What you see in the table are the effective electron mass and effective hole mass of 10 crystals that contain tin, calculated with LDA using GPAW. One thing to keep in mind is that the structures were relaxed with r2SCAN before these calculations were done. The column with the mean atomic mass needs no calculation at all. You can read it off the formula. Calculations like these do not tell us whether all of these crystals can be made, and some exist only on paper.

```
crystal               mean atomic mass (u)  electron mass (mₑ)  hole mass (mₑ)
Li2SnTeO6 (R3)                          36               0.480           2.380
Mg2GeSnO6 (Cc)                          34               0.351           4.411
CdSnS2 (P-4m2)                          74               0.340           0.773
Ba2ZrSnO6 (P4/mmm)                      58               0.313           1.199
Hf2TiSnPb4O12 (I4mm)                    77               0.309           0.583
GeSnN2 (Ima2)                           55               0.266           0.622
GeSnO4 (P-42_1m)                        43               0.195           1.419
GeSnO4 (Cmmm)                           43               0.191           1.330
SnO2 (rutile)                           50               0.187           1.375
SiSn3O8 (R-3)                           43               0.181           2.177
```

Knowing the effective hole mass of a crystal here doesn't let you guess its effective electron mass. There is no clear pattern between them.